SevenNet-l3i5 calculations in SevenNet 0.13.0 gave the density and mean nearest-neighbour distance listed here for 8 crystals of space group R-3 that contain cobalt. The mean atomic mass came from the formula, not from the calculations.

```
crystal	mean atomic mass (u)	density (g/cm³)	mean nearest-neighbour distance (Å)
FeCo12Ir	68	10.1	2.466
AlCoO3	27	5.1	1.875
La2CoNiSe6	87	6.7	2.576
Co6Ir	78	11.5	2.473
FeCo6	58	8.8	2.462
La2CoCuO6	50	6.9	2.073
CoCu5Sn6	91	8.0	2.556
CdCoO3	44	6.5	1.943
```

The largest mean nearest-neighbour distance was found for La2CoNiSe6, at 2.576 Å. The smallest mean nearest-neighbour distance was that of AlCoO3, at 1.875 Å. In most pairs of crystals, the one with the higher mean atomic mass also had the larger mean nearest-neighbour distance. CoCu5Sn6 and La2CoNiSe6 did not fit the tendency. CoCu5Sn6 had the higher mean atomic mass, 91 u against 87 u, and still the smaller mean nearest-neighbour distance, 2.556 Å against 2.576 Å.